# Outward shift of the neighbours and defect formation energy for a set of titanium vacancies

Quantum ESPRESSO was used to compute the outward shift of the neighbours and defect formation energy of 7 titanium vacancies with LDA. The table collects the results.

| crystal | crystal structure | defect | mean outward shift of neighbours (Å) | defect formation energy (eV) |
|---|---|---|---|---|
| Sr2TiMnO6 | I4/m | Ti vacancy, cell of 39 atoms | 0.136 | 12.15 |
| Ti4CN3 | Pmmm | Ti vacancy (site 1 of 3), cell of 31 atoms | 0.044 | 5.49 |
| TiAlMoC | P-6m2 | Ti vacancy, cell of 31 atoms | -0.016 | 4.63 |
| Ti3WN4 | P-3m1 | Ti vacancy (site 2 of 2), cell of 31 atoms | 0.091 | 3.94 |
| ZrTiN2 | P4/mmm | Ti vacancy, cell of 31 atoms | 0.122 | 3.40 |
| TiBrCl | P4/nmm | Ti vacancy, cell of 23 atoms | 0.173 | -0.52 |
| TiN | I4/mmm | Ti vacancy, −4.5% biaxial strain in the (001) plane, cell of 31 atoms | 0.009 | -0.70 |

The Ti vacancy in Sr2TiMnO6 has the highest defect formation energy in the table, at 12.15 eV. The Ti vacancy in TiN has the lowest, at -0.70 eV. Does the defect formation energy follow the outward shift of the neighbours here? Not in any clear way.

The defect energies refer to the pure elements as the source and sink of atoms. The defects themselves are neutral.